**Table of band gaps for crystals that contain aluminium**

I calculated the band gaps of 6 crystals that contain aluminium with SOGGA11-X, using VASP 6.6.1, and put the results in the table below. I took the crystal structures from an earlier relaxation with r2SCAN and did not relax them again. The mean atomic mass column comes straight from the chemical formula, not from the calculations.

\begin{tabular}{lrrr}
\hline
crystal & structure & mean atomic mass (u) & band gap (eV) \\
\hline
Al2O3 & R-3c & 20 & 10.504 \\
Al2O3 & C2/m & 20 & 8.963 \\
Al2O3 & Cmcm & 20 & 8.859 \\
Al2O3 & Cmc2\_1 & 20 & 8.003 \\
ZrAlAgTe4 & I-4 & 105 & 3.168 \\
AlAgSnTe4 & I-4 & 109 & 2.829 \\
\hline
\end{tabular}

In general, the band gap goes down as the mean atomic mass goes up. Where the mean atomic mass is higher, the band gap tends to be smaller. I get the largest band gap for Al2O3 (R-3c), 10.504 eV, and the smallest band gap for AlAgSnTe4, 2.829 eV.